## The band gaps of crystals that contain indium

For this part of the work we calculated the band gaps of 19 crystals that contain indium, using rev-vdW-DF2 as implemented in VASP 6.6.1, and the results are collected in the table below. Before these calculations, the crystal structures had been relaxed with PBE+D3(BJ). The mean atomic mass depends only on the formula, so it is not an outcome of the calculations.

| crystal | band gap (eV) | mean atomic mass (u) |
|---|---|---|
| Ga3InS4 (P3m1) | 1.11 | 56.5 |
| GaInS2 (R3m) | 0.85 | 62.2 |
| GaInS2 (P-3m1) | 0.85 | 62.2 |
| GaIn3S4 (Cm) | 0.71 | 67.8 |
| InS (NiAs type) | 0.00 | 73.4 |
| InS (C2/m) | 0.67 | 73.4 |
| Ga2In2Se3S (P3m1) | 0.50 | 79.8 |
| Ga3InSe4 (P3m1) | 0.44 | 80.0 |
| GaInSe2 (R3m) | 0.24 | 85.6 |
| Al2GaIn9Se12 (P31m) | 0.49 | 87.7 |
| AlGa2In9Se12 (P31m) | 0.36 | 89.5 |
| GaIn3Se4 (P3m1) | 0.25 | 91.3 |
| Ga2In2TeSe3 (R3m) | 0.00 | 91.7 |
| In2Se3 (Pnma) | 0.69 | 93.3 |
| InSe (R3m) | 0.19 | 96.9 |
| Ga5InTe6 (Cm) | 0.62 | 102.4 |
| In2Te3 (C2/m) | 0.00 | 122.5 |
| In2Te3 (R-3m) | 0.00 | 122.5 |
| InSbTe3 (R3m) | 0.00 | 123.9 |

- There is a general tendency for the mean atomic mass to be lower where the band gap is larger, even if not every crystal follows it.
- This tendency does not hold everywhere. Ga5InTe6 has a larger band gap than InS (NiAs type) (0.62 eV against 0.00 eV), yet its mean atomic mass of 102.4 u is higher than the 73.4 u of InS (NiAs type).
- Taking the mean band gap separately, we obtain 0.12 eV for the 5 crystals that contain tellurium and 0.53 eV for all others.